For 9 crystals that contain gallium, the table gives the volume per atom and lattice thermal conductivity at 300 K as calculated in the unnamed code at the PBEsol level. The mean atomic mass was obtained from the formula and is not an output of the runs.

| crystal | mean atomic mass (u) | volume per atom (Å³) | lattice thermal conductivity at 300 K (W/(m K)) |
|---|---|---|---|
| GaIn3N4 (P6_3mc) | 59 | 14.350 | 61.3 |
| Ga4AsP3 (P3m1) | 56 | 20.706 | 43.5 |
| AlGa2InP4 (P3m1) | 51 | 21.454 | 34.4 |
| Ga3In2P5 (R3m) | 59 | 22.180 | 27.7 |
| GaInAsP (Pmc2_1) | 73 | 23.913 | 22.3 |
| GaIn3As4 (Pmm2) | 89 | 26.747 | 14.4 |
| Ga4In2Sb3As3 (P3m1) | 92 | 27.439 | 13.2 |
| Ga2Ru (Fddd) | 80 | 13.862 | 8.0 |
| GaAgTe2 (I-42d) | 108 | 29.830 | 2.7 |

GaIn3N4 has the highest lattice thermal conductivity at 300 K in the table, 61.3 W/(m K), and GaAgTe2 has the lowest lattice thermal conductivity at 300 K, 2.7 W/(m K). The mean atomic mass and the lattice thermal conductivity at 300 K tend to move in opposite directions: a higher mean atomic mass usually comes with a lower lattice thermal conductivity at 300 K. GaIn3N4 and AlGa2InP4 go against this tendency. GaIn3N4 has the higher mean atomic mass (59 u against 51 u), yet its lattice thermal conductivity at 300 K is higher: 61.3 W/(m K) against 34.4 W/(m K).